For 9 gold vacancies, the maximum shift of a host atom and outward shift of the neighbours were calculated with PET-MAD-S 1.6. The calculations were run in UPET 0.3.1, and the results are collected in the table below.

| crystal | crystal structure | defect | max. shift of a host atom (Å) | mean outward shift of neighbours (Å) |
|---|---|---|---|---|
| NaAu2 | cubic Laves | Au vacancy, cell of 23 atoms | 0.06 | -0.056 |
| Au2S3I | R-3m | Au vacancy (6-fold site), cell of 23 atoms | 2.89 | -0.293 |
| YAuPb | half-Heusler | Au vacancy, cell of 23 atoms | 0.21 | -0.128 |
| Au2PbP2 | Cmcm | Au vacancy (2-fold site), cell of 29 atoms | 0.16 | -0.142 |
| ThAu | Cmcm | Au vacancy, +1.5% biaxial strain in the (001) plane, cell of 23 atoms | 0.13 | -0.067 |
| AuSn2 | fluorite | Au vacancy, cell of 23 atoms | 0.13 | -0.131 |
| Au3Pt5 | I4/mmm | Au vacancy (next to 4 Au and 8 Pt), cell of 31 atoms | 0.10 | -0.067 |
| CuAuSn | I4/mmm | Au vacancy, cell of 29 atoms | 0.14 | -0.090 |
| Al4CuAu | Cccm | Au vacancy, cell of 35 atoms | 0.20 | -0.159 |

The table shows a tendency for the outward shift of the neighbours to decrease as the maximum shift of a host atom increases. The tendency does not hold for the Au vacancy in YAuPb and the Au vacancy in Au2PbP2. Of the two, the Au vacancy in YAuPb has the larger maximum shift of a host atom, at 0.21 Å compared with 0.16 Å. Its outward shift of the neighbours, however, is larger: -0.128 Å compared with -0.142 Å.